Table of electron affinity and ionisation energy for films that contain magnesium

The electron affinity and ionisation energy given here for 10 films that contain magnesium are results of PBEsol calculations run in VASP.

```
crystal,crystal structure,film,electron affinity (eV),ionisation energy (eV)
MgSn2O5(001),Cmcm,10.2 Å,5.6,6.61
Mg4ZnO5(100),–,"9 Å, Mg at the surface",4.3,4.41
MgSnN2(11-20),R3m,3.4 Å,4.2,5.43
Mg2PCl(11-20),P-6m2,13.4 Å,3.5,4.97
MgVO3(110),Cmcm,14.0 Å,3.5,3.89
Mg4AlSb(11-20),R-3m,4.7 Å,3.3,3.69
MgBeSe2(11-20),P3m1,5.8 Å,3.2,5.87
Mg2SeS(010),Pmmn,10.6 Å,3.1,5.09
CaMgS2(11-20),R-3m,5.7 Å,2.8,4.30
Na2MgCl4(100),Pbam,6.9 Å,2.8,6.92
```

Sorting by the electron affinity gives no clear order in the ionisation energy. Na2MgCl4(100) has the highest ionisation energy in the set, 6.92 eV, while Mg4AlSb(11-20) has the lowest ionisation energy, 3.69 eV.